Table of band gaps for crystals that contain sulfur

We calculated the band gaps of 18 crystals that contain sulfur with optB88-vdW, using VASP. The table collects the results. Before these calculations, the structures had been relaxed with rVV10. Mean atomic mass is given for reference. It is determined by the formula, not computed.

| crystal | mean atomic mass (u) | band gap (eV) |
|---|---|---|
| GeS (Pnma) | 52 | 1.38 |
| GeS (Ibam) | 52 | 0.00 |
| GeSnS3 (P2_1/c) | 58 | 1.21 |
| WMo3S8 (P-6m2) | 61 | 0.87 |
| MgCd3Sn2S6 (P4mm) | 66 | 0.00 |
| Ti3WSe5S3 (P3m1) | 68 | 0.00 |
| InCuS (Pma2) | 70 | 0.00 |
| CdSn5S6 (Pm) | 75 | 0.64 |
| SnS (Pnma) | 75 | 1.02 |
| Ti3WTeSe5S2 (P3m1) | 76 | 0.00 |
| Ge2Sn2Te3S3 (P2_1) | 86 | 0.34 |
| Cd4Se3S (P4/mmm) | 90 | 0.00 |
| TaW3Se2S6 (P3m1) | 90 | 0.00 |
| Si4Sn4Te9S3 (P1) | 92 | 0.91 |
| Sn4Se3S (Pm) | 93 | 0.73 |
| Sn4TeSeS2 (Pm) | 93 | 0.59 |
| Ge4Sn4Te9S3 (P1) | 100 | 0.30 |
| NbWTe2SeS (P3m1) | 107 | 0.00 |

SnS and Ti3WTeSe5S2 have nearly the same mean atomic mass, 75 u and 76 u, but clearly different band gaps: 1.02 eV against 0.00 eV. The mean atomic mass and the band gap vary here without any clear connection.